## Crystals that contain tantalum: volume per atom, density and minimum optical phonon frequency

For 6 crystals that contain tantalum, the table gives the volume per atom, density and minimum optical phonon frequency as calculated in ABINIT 10.8.3 at the PBEsol level. Mean atomic masses need no calculation of the kind above. They are read off the chemical formula.

| crystal | structure | volume per atom (Å³) | mean atomic mass (u) | density (g/cm³) | min. optical phonon at Γ (cm⁻¹) |
|---|---|---|---|---|---|
| TaW2Mo | F-43m | 16.0 | 161 | 16.74 | 172 |
| TaNbW2 | F-43m | 16.5 | 160 | 16.17 | 163 |
| Hf2TaC3 | P-3m1 | 11.8 | 96 | 13.51 | 107 |
| TiTaCN | P4/mmm | 10.2 | 64 | 10.37 | 216 |
| KTaO3 | cubic perovskite | 12.7 | 54 | 7.01 | 77 |
| Ca2TaGaO6 | I4/m | 11.4 | 43 | 6.20 | -131 |

- The volume per atom ranges from 10.2 Å³ for TiTaCN to 16.5 Å³ for TaNbW2.
- There is a tendency for the volume per atom to be larger when the mean atomic mass is higher.
- The tendency does not hold for TaW2Mo and TaNbW2. Although TaW2Mo has a higher mean atomic mass (161 u against 160 u), its volume per atom of 16.0 Å³ is smaller than the 16.5 Å³ of TaNbW2.

In this table, imaginary frequencies carry a negative sign. Any such value indicates that the structure is not stable in its present form.